Fermi velocity and density of states near the Fermi level calculated for crystals of three elements

Calculated values of Fermi velocity and density of states near the Fermi level are given below for 13 crystals of three elements. All were obtained with optB88-vdW using CP2K 2026.2. The geometries used here had been relaxed with PBEsol.

| crystal | structure | mean Fermi velocity (×10⁵ m/s) | DOS within 0.2 eV of the Fermi level (states/eV per atom) |
|---|---|---|---|
| ZrHfB2 | P4/mmm | 6.429 | 0.57 |
| TaNbN2 | P3m1 | 3.261 | 0.25 |
| TiTaRu2 | P4/mmm | 3.467 | 0.77 |
| TaNbC2 | P-6m2 | 5.934 | 0.44 |
| TiMoC | R3m | 2.628 | 0.77 |
| ZrWC2 | P-6m2 | 3.091 | 0.63 |
| TaNbC2 | P4/mmm | 8.615 | 0.34 |
| ZrTaN2 | P-3m1 | 4.960 | 0.40 |
| Hf2NiCu | Amm2 | 2.221 | 0.96 |
| TiTaC | P3m1 | 2.679 | 0.96 |
| CuAuSn2 | P-3m1 | 11.404 | 0.32 |
| TiPd2Ir | Heusler | 2.868 | 0.90 |
| HfTeO | P3m1 | 3.270 | 0.29 |

- For the 4 crystals that contain titanium, the density of states near the Fermi level averages 0.85 states/eV per atom, whereas the remaining crystals average 0.47 states/eV per atom.
- Where the Fermi velocity is higher, the density of states near the Fermi level is, as a rule, lower.
- Against this trend, the density of states near the Fermi level of ZrHfB2 (0.57 states/eV per atom) is higher than that of TaNbN2 (0.25 states/eV per atom), even though the Fermi velocity of ZrHfB2 (6.429 ×10⁵ m/s) is higher than that of TaNbN2 (3.261 ×10⁵ m/s).